This entry holds the volume per atom and formation energy of 11 crystals of space group P3m1 that contain oxygen, as calculated with rev-vdW-DF2 in VASP 6.6.1. The mean atomic mass is not a calculated result. It follows directly from the formula.

| crystal | mean atomic mass (u) | volume per atom (Å³) | formation energy (eV/atom) |
|---|---|---|---|
| PtSO | 81 | 14.22 | -0.5046 |
| PtSeO | 97 | 15.08 | -0.3829 |
| NiH2O2 | 19 | 8.10 | -0.6721 |
| SnPbCO | 88 | 19.23 | 0.0119 |
| SiPbCO | 66 | 14.55 | -0.4729 |
| Mg2ZnSnO5 | 35 | 11.94 | -2.0300 |
| TiSO | 32 | 15.22 | -2.2648 |
| VPbCO | 72 | 15.84 | -0.5050 |
| GePbCO | 77 | 16.23 | -0.0949 |
| AuGe2SbO5 | 60 | 15.46 | -0.7606 |
| ZrWMoO8 | 45 | 16.27 | -2.5597 |

In most pairs of crystals, the one with the higher mean atomic mass also has the higher formation energy. For ZrWMoO8 and NiH2O2 the order is different: ZrWMoO8 has the higher mean atomic mass (45 u versus 19 u), while its formation energy (-2.5597 eV/atom) is lower than that of NiH2O2 (-0.6721 eV/atom). SnPbCO has the highest formation energy here, at 0.0119 eV/atom, and ZrWMoO8 the lowest, at -2.5597 eV/atom.